### Results for point defects in crystals that contain antimony: defect formation energy and outward shift of the neighbours

We calculated the defect formation energy and outward shift of the neighbours of 13 point defects in crystals that contain antimony with PBEsol, using VASP, and collected the results in this table.

| crystal | crystal structure | defect | defect formation energy (eV) | mean outward shift of neighbours (Å) |
|---|---|---|---|---|
| Sr2AlSbO6 | Fm-3m | Sb vacancy, cell of 39 atoms | 12.2 | 0.09 |
| Na3SbO3 | I-43m | O vacancy, cell of 27 atoms | 4.3 | 0.01 |
| Al6Sb5As | Pm | Sb vacancy (site 2 of 5), cell of 23 atoms | 3.3 | −0.23 |
| Al5Sb2P3 | I-4m2 | Al vacancy (site 1 of 3), cell of 29 atoms | 2.8 | −0.30 |
| AlGaSbAs | P3m1 | Ga vacancy, cell of 35 atoms | 2.6 | −0.25 |
| Ga8SbAs6P | Pmm2 | P-on-Ga antisite (next to 3 As and 1 P), cell of 32 atoms | 2.3 | 0.05 |
| Al3InSb4 | P-43m | In vacancy, cell of 31 atoms | 2.1 | −0.48 |
| Sb4AsTe4Br | – | Te vacancy (site 2 of 4), sheet, cell of 19 atoms | 1.4 | −0.19 |
| Na6BiSb | P-6m2 | Na vacancy (next to 1 Bi, 7 Na and 3 Sb), cell of 23 atoms | 1.3 | −0.11 |
| BiSbTe2Se | – | Te-on-Sb antisite, sheet, cell of 20 atoms | 1.0 | 0.10 |
| Sb4Te3Se3 | C2/m | Te-on-Sb antisite (next to 4 Se and 2 Te), cell of 30 atoms | 0.9 | 0.06 |
| Al2Ga2Sb3P | Amm2 | Ga-on-Al antisite (next to 2 P and 2 Sb), cell of 32 atoms | 0.2 | 0.00 |
| BiSb3Te6 | Cm | Bi-on-Sb antisite (site 3 of 3), cell of 30 atoms | −0.2 | 0.05 |

Knowing the outward shift of the neighbours of a crystal here doesn't tell you much about its defect formation energy. On average, the outward shift of the neighbours is −0.20 Å for the 6 crystals that contain aluminium and 0.00 Å for the rest. The outward shift of the neighbours ranges from −0.48 Å for the In vacancy in Al3InSb4 up to 0.10 Å for the Te-on-Sb antisite in BiSbTe2Se. All defects here are neutral. Their energies refer to atoms exchanged with the pure elements.